Values of formation energy, Fermi velocity and density of states near the Fermi level for 15 crystals of space group I4/mmm follow. They were calculated with r2SCAN in the unnamed code.

```
crystal  formation energy (eV/atom)  mean Fermi velocity (×10⁵ m/s)  DOS within 0.2 eV of the Fermi level (states/eV per atom)
WGe2                          0.126                             4.7                                                       0.21
HfAl3                        -0.429                             7.0                                                       0.30
V2Al                         -0.228                             3.0                                                       0.82
Cu2AgAu                       0.010                            11.7                                                       0.28
InNi3                        -0.021                             1.9                                                       1.38
Ta2V                          0.026                             4.1                                                       1.48
NbAl2Ni                      -0.177                             3.1                                                       0.70
Al2Mo                        -0.109                             3.2                                                       0.86
Zr2Ag                        -0.108                             4.4                                                       0.53
Ag3Pt                        -0.013                            10.1                                                       0.27
WMo2                         -0.005                             7.5                                                       0.51
Ta2AlRu                      -0.214                             4.1                                                       0.97
TiPd2                        -0.657                             3.4                                                       0.64
InAg3                        -0.048                            13.4                                                       0.28
MoGe2                        -0.098                             4.2                                                       0.16
```

The highest density of states near the Fermi level belongs to Ta2V, at 1.48 states/eV per atom. The lowest density of states near the Fermi level belongs to MoGe2, at 0.16 states/eV per atom. On the whole, the density of states near the Fermi level is lower where the Fermi velocity is higher.

Compared with V2Al, Ta2V has the higher Fermi velocity (4.1 ×10⁵ m/s against 3.0 ×10⁵ m/s), yet its density of states near the Fermi level of 1.48 states/eV per atom is higher than the 0.82 states/eV per atom of V2Al. Mean density of states near the Fermi level: 0.34 states/eV per atom for the 4 crystals that contain silver, 0.73 states/eV per atom for the rest.